**The minimum direct gaps of crystals of space group P3m1**

This table gives calculated minimum direct gaps for 10 crystals of space group P3m1. The method is r2SCAN, and the program is the unnamed code. The crystal structures had been relaxed with PBEsol before these calculations. The mean atomic mass in the table follows from the formula alone and needs no calculation.

| crystal | mean atomic mass (u) | minimum direct gap (eV) |
|---|---|---|
| GaInSbAs | 95.3 | 0.177 |
| ScAl2InN4 | 33.7 | 1.982 |
| AlAgS2 | 49.7 | 2.540 |
| NaSbTe2 | 100.0 | 0.512 |
| LiPSO | 21.5 | 1.847 |
| In2TlP3 | 87.8 | 0.316 |
| AlIn2Sb3 | 103.7 | 0.645 |
| ScAl2Ga3N6 | 32.7 | 3.118 |
| MgCdSeS | 61.9 | 2.286 |
| GaAlN2 | 31.2 | 3.214 |

The mean atomic mass and the minimum direct gap tend to move in opposite directions: a higher mean atomic mass usually comes with a smaller minimum direct gap. Compare AlAgS2 with LiPSO: a higher mean atomic mass for AlAgS2 (49.7 u against 21.5 u) comes with a larger minimum direct gap (2.540 eV against 1.847 eV). A mean minimum direct gap of 0.445 eV holds for the 3 crystals that contain antimony, against 2.186 eV for the rest. These results say nothing about whether each crystal can be made, and some of the crystals exist only on paper.